The mean nearest-neighbour distance, formation energy, density and density of states near the Fermi level of 14 crystals of two elements were calculated with SCAN, using VASP, and are collected in the table.

```
crystal   structure  mean nearest-neighbour distance (Å)  formation energy (eV/atom)  density (g/cm³)  DOS within 0.2 eV of the Fermi level (states/eV per atom)
TiB2         P6/mmm                                 1.95                       −1.10            4.525                                                        0.1
HfB2         P6/mmm                                 2.03                       −1.05           11.375                                                        0.1
ZrB2         P6/mmm                                 2.07                       −1.05            6.101                                                        0.1
ZrSi      rock salt                                 2.69                       −0.73            5.063                                                        0.2
TiTe        WC type                                 2.78                       −0.69            7.005                                                        0.3
NbC       rock salt                                 2.24                       −0.55            7.781                                                        0.4
TaAs        WC type                                 2.60                       −0.55           12.492                                                        0.1
Li3Au         Fm-3m                                 2.68                       −0.51            6.098                                                        0.3
TiC         WC type                                 2.21                       −0.29            4.630                                                        0.2
MoN           P-62m                                 2.03                       −0.28            8.472                                                        0.8
CuSn      NiAs type                                 2.59                       −0.02            8.271                                                        0.3
InBi      NiAs type                                 3.13                        0.03            8.793                                                        0.6
Cs3Sr    Cu3Au type                                 5.12                        0.14            2.133                                                        1.2
MoSi2      fluorite                                 2.52                        0.46            5.155                                                        0.7
```

MoSi2 has the highest formation energy in the table (0.46 eV/atom), and TiB2 the lowest formation energy (−1.10 eV/atom). For the majority of entries, a higher density of states near the Fermi level is accompanied by a higher formation energy.

Comparing ZrSi with TaAs gives a counterexample. The density of states near the Fermi level of ZrSi (0.2 states/eV per atom) exceeds that of TaAs (0.1 states/eV per atom), while the formation energy of ZrSi (−0.73 eV/atom) is lower than that of TaAs (−0.55 eV/atom). The mean formation energy is −1.07 eV/atom among the 3 crystals that contain boron and −0.27 eV/atom among the remainder.